### Crystals with the cubic perovskite structure: mean nearest-neighbour distance and density

The table lists the mean nearest-neighbour distance and density of 10 crystals with the cubic perovskite structure, calculated with PBEsol in VASP.

| crystal | mean nearest-neighbour distance (Å) | density (g/cm³) |
|---|---|---|
| MgAuF3 | 2.1246 | 7.646 |
| CsHfF3 | 2.3730 | 7.266 |
| CaPbO3 | 2.2726 | 6.630 |
| BaVO3 | 2.1107 | 6.621 |
| ZnAgF3 | 2.1611 | 6.012 |
| SrSnSe3 | 2.8388 | 5.106 |
| RbCoF3 | 2.2071 | 4.937 |
| NaGeI3 | 3.1159 | 4.150 |
| CsTiCl3 | 2.7092 | 3.805 |
| CsSnCl3 | 2.9844 | 3.549 |

- The density and the mean nearest-neighbour distance tend to move in opposite directions: a higher density usually goes with a smaller mean nearest-neighbour distance.
- CsHfF3 goes against this tendency: its density is higher than that of ZnAgF3 (7.266 g/cm³ against 6.012 g/cm³), yet its mean nearest-neighbour distance is larger (2.3730 Å against 2.1611 Å).
- The mean nearest-neighbour distance ranges from 2.1107 Å for BaVO3 to 3.1159 Å for NaGeI3.